### Minimum direct gaps for a set of crystals that contain nickel

For 6 crystals that contain nickel, we calculated minimum direct gaps with LDA, using SIESTA. The results are given in the following table. These calculations start from structures that had previously been relaxed with r2SCAN. The mean atomic mass listed in the table is not a calculated result. It follows directly from the chemical formula.

| crystal | mean atomic mass (u) | minimum direct gap (eV) |
|---|---|---|
| NiCO3 (R-3c) | 24 | 1.149 |
| Ti4NiPt3Ge4 (R3m) | 94 | 1.212 |
| YNiSb (half-Heusler) | 90 | 1.221 |
| ScNiSb (half-Heusler) | 75 | 1.240 |
| Zr4NiPt3Ge4 (R3m) | 108 | 1.282 |
| Hf4NiPt3Ge4 (R3m) | 137 | 1.332 |

Among these crystals, Hf4NiPt3Ge4 has the largest minimum direct gap (1.332 eV), while NiCO3 has the smallest (1.149 eV). When the crystals are compared pairwise, the one with the larger minimum direct gap mostly has the higher mean atomic mass too. Not every pair follows the rule. For ScNiSb the minimum direct gap is 1.240 eV and for Ti4NiPt3Ge4 it is 1.212 eV, yet the mean atomic mass of ScNiSb (75 u) is lower than that of Ti4NiPt3Ge4 (94 u).